## Formation energy, bulk modulus, shear modulus and elastic constant C11 of crystals of three elements

Listed below are 7 crystals of three elements together with their formation energy, bulk modulus, shear modulus and elastic constant C11, each obtained from a PBEsol calculation in VASP 6.6.1.

<table>
<tr><th>crystal</th><th>formation energy (eV/atom)</th><th>bulk modulus (GPa)</th><th>shear modulus (GPa)</th><th>C11 (GPa)</th></tr>
<tr><td>ZrTaAl2 (P4/mmm)</td><td>-0.3168</td><td>136.2</td><td>64.9</td><td>252</td></tr>
<tr><td>Ge3Se2S (P-3m1)</td><td>-0.2451</td><td>68.2</td><td>50.5</td><td>132</td></tr>
<tr><td>Mn3InC (Pm-3m)</td><td>-0.0473</td><td>211.8</td><td>120.5</td><td>404</td></tr>
<tr><td>Mg3AsP (P-3m1)</td><td>-0.6241</td><td>60.5</td><td>27.6</td><td>109</td></tr>
<tr><td>Pt2SiGe (P4mm)</td><td>-0.5321</td><td>182.3</td><td>69.7</td><td>219</td></tr>
<tr><td>Li2InPt (F-43m)</td><td>-0.5645</td><td>81.7</td><td>24.3</td><td>93</td></tr>
<tr><td>YCdPb (half-Heusler)</td><td>-0.1772</td><td>51.4</td><td>7.0</td><td>59</td></tr>
</table>

In terms of elastic constant C11, Mn3InC (404 GPa) and YCdPb (59 GPa) mark the two ends of the range. As a rule, though not without exceptions, the crystals with a higher elastic constant C11 are also those with a higher shear modulus. One departure from the trend involves ZrTaAl2 and Pt2SiGe. The elastic constant C11 is 252 GPa for ZrTaAl2 and 219 GPa for Pt2SiGe, whereas the shear modulus is 64.9 GPa and 69.7 GPa respectively, so the shear modulus of ZrTaAl2 is lower despite its higher elastic constant C11.